# Films with (10-10) faces: density of states near the Fermi level and work function

For 6 films with (10-10) faces, the density of states near the Fermi level and work function were calculated with PBEsol, using CP2K, and are collected in the table that follows. It should be mentioned that the crystal structures had been relaxed with PBE before these values were calculated.

\begin{tabular}{lrrrr}
\hline
crystal & crystal structure & film & DOS within 0.2 eV of the Fermi level (states/eV per atom) & work function (eV) \\
\hline
Al6CuPt2(10-10) & P-3m1 & 7.2 Å & 0.4 & 4.4 \\
CuAuSb2(10-10) & P-3m1 & 15.1 Å & 0.3 & 4.4 \\
Nb2C(10-10) & CdI2 type & 8.1 Å & 0.9 & 3.3 \\
In6Sb5P(10-10) & P-3m1 & 7.3 Å & 0.4 & 4.1 \\
Co2NiSi6(10-10) & P-3m1 & 13.2 Å & 0.4 & 4.9 \\
NbN(10-10) & NiAs type & 7.8 Å & 0.5 & 3.6 \\
\hline
\end{tabular}

On the whole, crystals with a larger work function have a lower density of states near the Fermi level. The tendency does not hold in every case. Compare Co2NiSi6(10-10) and CuAuSb2(10-10): the former has the larger work function (4.9 eV against 4.4 eV), but its density of states near the Fermi level is higher (0.4 states/eV per atom against 0.3 states/eV per atom). The work function is largest for Co2NiSi6(10-10), which reaches 4.9 eV, and smallest for Nb2C(10-10), which has 3.3 eV.